## Crystals that contain gold: maximum zone-centre phonon frequency without LO shift and mean nearest-neighbour distance

Listed are 9 crystals that contain gold and their maximum zone-centre phonon frequency without LO shift and mean nearest-neighbour distance. The calculations used EAM and were carried out in LAMMPS. The mean atomic mass is given for reference. It is derived from the formula, not computed.

```
crystal           max. phonon at Γ, no LO shift (cm⁻¹)  mean atomic mass (u)  mean nearest-neighbour distance (Å)
Ni3Au (Imm2)                                    252.07                 93.26                                2.561
Ni3Au (R-3m)                                    274.55                 93.26                                2.532
Ni2AgAu (Pmm2)                                  222.63                105.56                                2.680
Ag3Au (Cmmm)                                    182.28                130.15                                2.856
Cu7Au (Fm-3m)                                   247.51                 80.22                                2.605
MgAu (CsCl type)                                255.46                110.64                                2.916
Ni7Au (P4/mmm)                                  288.34                 75.98                                2.507
AgAu2Pt (P2/m)                                  172.42                174.22                                2.793
Au3Pt2 (R-3m)                                   153.49                196.21                                2.813
```

- The maximum zone-centre phonon frequency without LO shift mostly runs against the mean atomic mass. A higher mean atomic mass usually comes with a lower maximum zone-centre phonon frequency without LO shift.
- MgAu and Cu7Au go against this. Although MgAu has the higher mean atomic mass of the two (110.64 u and 80.22 u), its maximum zone-centre phonon frequency without LO shift of 255.46 cm⁻¹ is higher than the 247.51 cm⁻¹ of Cu7Au.
- Crystals that contain nickel, 4 in all, average 259.40 cm⁻¹ in maximum zone-centre phonon frequency without LO shift, against 202.23 cm⁻¹ for the rest.
- At one end of the maximum zone-centre phonon frequency without LO shift column stands Ni7Au with 288.34 cm⁻¹. At the other end stands Au3Pt2 with 153.49 cm⁻¹.